This section reports calculated maximum gap near the Fermi level and maximum atomic spin moment for 10 point defects in crystals that contain hafnium. All values were obtained with LDA as implemented in GPAW. The geometries were taken from an earlier relaxation carried out with PBEsol.

| crystal | crystal structure | defect | max. gap near the Fermi level (eV) | max. spin moment of an atom (μB) |
|---|---|---|---|---|
| ZrHfO4 | C2/m | Hf vacancy, cell of 35 atoms | 3.199 | 0.46 |
| HfSnO4 | Cmmm | Hf vacancy, cell of 23 atoms | 2.536 | 0.43 |
| Zr2HfTiO8 | Pm | H interstitial, cell of 25 atoms | 3.354 | 0.40 |
| HfO2 | P4_2/nmc | Hf vacancy, cell of 23 atoms | 3.531 | 0.38 |
| HfTiO4 | Pmc2_1 | 12.5% N | 1.499 | 0.27 |
| Sr2HfTiO6 | I4/m | 16.7% N | 1.625 | 0.25 |
| ZrHf3O8 | Amm2 | F-doped, cell of 24 atoms | 4.120 | 0.23 |
| Mg4HfN4 | P-43m | C-doped, cell of 36 atoms | 1.702 | 0.19 |
| HfSiO4 | F-43m | Bi-doped, cell of 24 atoms | 3.757 | 0.14 |
| HfSi5N8 | I-4 | N interstitial, cell of 29 atoms | 1.902 | 0.14 |

No clear relation between the maximum gap near the Fermi level and the maximum atomic spin moment can be seen in this table.